# A table of formation energy and density for crystals that contain germanium

We used SevenNet 0.13.0 with SevenNet-l3i5 to calculate the formation energy and density of 19 crystals that contain germanium. The table shows what came out. Unlike the other columns, the mean atomic mass is taken from the formula and not from the calculations.

```
crystal,structure,formation energy (eV/atom),mean atomic mass (u),density (g/cm³)
Pt7Si2Ge2,P3m1,-0.439,142,14.23
NiPd2IrGe2,P-4m2,-0.389,102,11.23
Pd8SiGe3,P-6m2,-0.487,91,10.00
VNi2Pd3SiGe2,Pm,-0.440,73,8.74
GePbO2,Cmc2_1,-1.072,78,7.56
Hf4Si2GeSnO16,P-4m2,-2.813,51,7.13
GeBiSbTe4,P2,-0.089,131,6.38
GeSnO4,I4_1md,-1.581,43,6.30
CoGe,zinc blende,0.406,66,6.23
GeTe,R3m,-0.098,100,5.85
Ge3SnTe2Se2,Pm,-0.202,94,5.66
Mg2GeSnO6,C2/m,-1.951,34,5.35
SiGe7,P-43m,-0.001,67,4.78
BaAg2GeS4,I-42m,-0.787,69,4.69
Ge2N2O,Cmc2_1,-0.567,38,4.43
MgBeGe2As4,I-4,-0.201,60,4.33
GeCO4,Cc,-1.227,25,3.57
MgZn2Si2GeP6,Cm,-0.215,39,3.12
Si8GeC,P1,0.123,31,2.78
```

In general, the density and the mean atomic mass go up together, although not in every case. This does not hold for Hf4Si2GeSnO16 and Ge3SnTe2Se2, though: the density of Hf4Si2GeSnO16 is higher (7.13 g/cm³ compared with 5.66 g/cm³), yet its mean atomic mass is lower than that of Ge3SnTe2Se2 (51 u compared with 94 u). Ge3SnTe2Se2 has heavier atoms than Hf4Si2GeSnO16 but still the lower density. The reason is the volume per atom: 27.472 Å³ for Ge3SnTe2Se2 compared with 11.810 Å³ for Hf4Si2GeSnO16.